The table lists the band gap and effective electron mass of 8 crystals of space group Cm, calculated with PBEsol+D3(BJ) in GPAW. We relax all structures with r2SCAN before these calculations.

```
crystal     band gap (eV)  electron mass (mₑ)
Al3In3As5P          0.653               0.065
Al3In3AsP5          1.420               0.154
AlGa2As2P           1.292               0.087
AlGa2In3P6          0.929               0.104
Ga3InSbP3           0.391               0.066
Ga3InAsP3           0.914               0.073
AlInAs2             0.551               0.051
AlInAsP             1.033               0.095
```

A larger effective electron mass usually goes with a larger band gap in this set. Compare AlGa2In3P6 and AlGa2As2P. The effective electron mass of AlGa2In3P6 is larger, 0.104 mₑ against 0.087 mₑ, yet its band gap of 0.929 eV is smaller than the 1.292 eV of AlGa2As2P. Al3In3AsP5 tops the table in band gap with 1.420 eV. Ga3InSbP3 sits at the bottom with 0.391 eV.